For 10 crystals that contain iron, the density of states near the Fermi level and degree of spin polarisation near the Fermi level were calculated with SIESTA at the PBE level. The results are given in the table. Prior to these calculations, the structures were relaxed with LDA. The mean atomic mass was determined from the formula of each crystal, not from the calculations.

```
crystal,structure,DOS within 0.2 eV of the Fermi level (states/eV per atom),degree of spin polarisation (%),mean atomic mass (u)
Cr3Fe2,C2/m,0.938,23.7,53.54
La2Fe3AuSi4,P-4m2,0.712,5.1,75.47
BaLaFe2O6,Fm-3m,0.313,46.0,48.39
Fe3NiPdPt,P3m1,0.571,55.3,87.95
FeCoC2O6,R-3,0.741,100.0,23.48
Fe2NiPdPt2,Cm,0.863,53.8,111.16
Ba2TaFeO6,P4/mmm,0.248,45.3,60.74
Li2InFeO4,I-4m2,0.490,38.6,31.07
Fe3CoNiPt,P3m1,0.775,45.6,80.04
LiFeS2,P-3m1,0.831,97.3,31.73
```

The mean atomic mass and the degree of spin polarisation near the Fermi level appear to be unrelated within this set. The highest degree of spin polarisation near the Fermi level in the table is found for FeCoC2O6 (100.0 %), and the lowest for La2Fe3AuSi4 (5.1 %).